**Films that contain molybdenum and their mean nearest-neighbour distance and surface energy**

Below are the mean nearest-neighbour distance and surface energy of 11 films that contain molybdenum. All values were calculated with PET-MAD-S 1.6 using UPET.

```
crystal          crystal structure    film  mean nearest-neighbour distance (Å)  surface energy (J/m²)
Ti3MoSi2C6(100)                 C2   4.8 Å                                 1.87                   1.76
Co2MoB4(001)                  Immm  18.5 Å                                 1.92                   2.43
MoB2(11-20)                 P6/mmm  13.6 Å                                 1.95                   1.97
WMoC(11-20)                   P3m1   4.6 Å                                 2.07                   3.37
HfMoP2(010)                   Imm2   8.6 Å                                 2.47                   2.45
MoGe2(010)                    Pnma   3.5 Å                                 2.53                   1.74
WMoSi4(101)                 P4/mmm   8.9 Å                                 2.55                   2.37
W2MoSi3Ge3(010)                 Cm   9.3 Å                                 2.56                   1.80
VMoGe4(100)                 P2_1/m  12.6 Å                                 2.56                   1.78
WMo(010)                      Cmmm   4.5 Å                                 2.59                   3.13
NbAlMo(11-20)                 P3m1  11.3 Å                                 2.65                   2.40
```

The surface energy ranges from 1.74 J/m² for MoGe2(010) up to 3.37 J/m² for WMoC(11-20). We see no clear relation between the surface energy and the mean nearest-neighbour distance in this table. For the 3 crystals that contain germanium, the surface energy comes to 1.77 J/m² on average, against 2.48 J/m² for the remaining ones.